Table of maximum zone-centre phonon frequency without LO shift, minimum optical phonon frequency, mean nearest-neighbour distance and Fermi velocity for crystals that contain platinum

This section reports calculated values of the maximum zone-centre phonon frequency without LO shift, minimum optical phonon frequency, mean nearest-neighbour distance and Fermi velocity for 8 crystals that contain platinum. All calculations were carried out in SIESTA 5.4.2 at the LDA level.

```json
[
  {"crystal": "CuPt (R-3m)", "max. phonon at Γ, no LO shift (cm⁻¹)": 260.2, "min. optical phonon at Γ (cm⁻¹)": 116.46, "mean nearest-neighbour distance (Å)": 2.61, "mean Fermi velocity (×10⁵ m/s)": 7.9},
  {"crystal": "NbPtRu2 (Heusler)", "max. phonon at Γ, no LO shift (cm⁻¹)": 153.5, "min. optical phonon at Γ (cm⁻¹)": 126.03, "mean nearest-neighbour distance (Å)": 2.67, "mean Fermi velocity (×10⁵ m/s)": 3.3},
  {"crystal": "ZnNiPt2 (C2/m)", "max. phonon at Γ, no LO shift (cm⁻¹)": 263.3, "min. optical phonon at Γ (cm⁻¹)": 112.80, "mean nearest-neighbour distance (Å)": 2.60, "mean Fermi velocity (×10⁵ m/s)": 3.5},
  {"crystal": "PtRu (R-3m)", "max. phonon at Γ, no LO shift (cm⁻¹)": 225.1, "min. optical phonon at Γ (cm⁻¹)": 123.09, "mean nearest-neighbour distance (Å)": 2.70, "mean Fermi velocity (×10⁵ m/s)": 4.5},
  {"crystal": "Al2CoPt (Heusler)", "max. phonon at Γ, no LO shift (cm⁻¹)": 348.5, "min. optical phonon at Γ (cm⁻¹)": 159.05, "mean nearest-neighbour distance (Å)": 2.54, "mean Fermi velocity (×10⁵ m/s)": 4.2},
  {"crystal": "MgPtSb (half-Heusler)", "max. phonon at Γ, no LO shift (cm⁻¹)": 236.5, "min. optical phonon at Γ (cm⁻¹)": 139.20, "mean nearest-neighbour distance (Å)": 2.71, "mean Fermi velocity (×10⁵ m/s)": 8.1},
  {"crystal": "PtRh3 (Cu3Au type)", "max. phonon at Γ, no LO shift (cm⁻¹)": 246.8, "min. optical phonon at Γ (cm⁻¹)": 170.78, "mean nearest-neighbour distance (Å)": 2.68, "mean Fermi velocity (×10⁵ m/s)": 4.3},
  {"crystal": "Cd2Pt (antifluorite)", "max. phonon at Γ, no LO shift (cm⁻¹)": 153.7, "min. optical phonon at Γ (cm⁻¹)": 142.82, "mean nearest-neighbour distance (Å)": 2.71, "mean Fermi velocity (×10⁵ m/s)": 10.9}
]
```

As a rule, though not without exceptions, a higher maximum zone-centre phonon frequency without LO shift is accompanied by a smaller mean nearest-neighbour distance. Against this tendency, MgPtSb has a higher maximum zone-centre phonon frequency without LO shift than NbPtRu2 (236.5 cm⁻¹ and 153.5 cm⁻¹) but a larger mean nearest-neighbour distance (2.71 Å and 2.67 Å).